For 11 crystals that contain nickel, net spin moment per atom and Fermi velocity were calculated with PBEsol using the unnamed plane-wave code. The results are tabulated below.

| crystal | net moment per atom (μB) | mean Fermi velocity (×10⁵ m/s) |
|---|---|---|
| DyNiSb (half-Heusler) | 1.65 | 0.37 |
| HoNiSb (half-Heusler) | 1.29 | 0.69 |
| AlCoNiCu (I-4m2) | 0.23 | 1.82 |
| CoNi2Pt (C2/m) | 0.85 | 2.61 |
| Ni2Pt (Immm) | 0.56 | 2.72 |
| MnFeNiPt (R3m) | 1.73 | 2.88 |
| FeNiB2 (Amm2) | 0.23 | 2.97 |
| Fe2NiSn (F-43m) | 1.26 | 3.22 |
| NiCl (rock salt) | 0.49 | 3.24 |
| MnAlNi2 (Heusler) | 1.00 | 4.17 |
| MnNi2Hg (Heusler) | 1.11 | 4.25 |

The highest Fermi velocity is found for MnNi2Hg and the lowest Fermi velocity for DyNiSb, at 4.25 ×10⁵ m/s and 0.37 ×10⁵ m/s. The Fermi velocity varies without clear regard to the net spin moment per atom. Of the crystals listed, 3 contain manganese. Their mean Fermi velocity is 3.77 ×10⁵ m/s, compared with 2.21 ×10⁵ m/s for the others.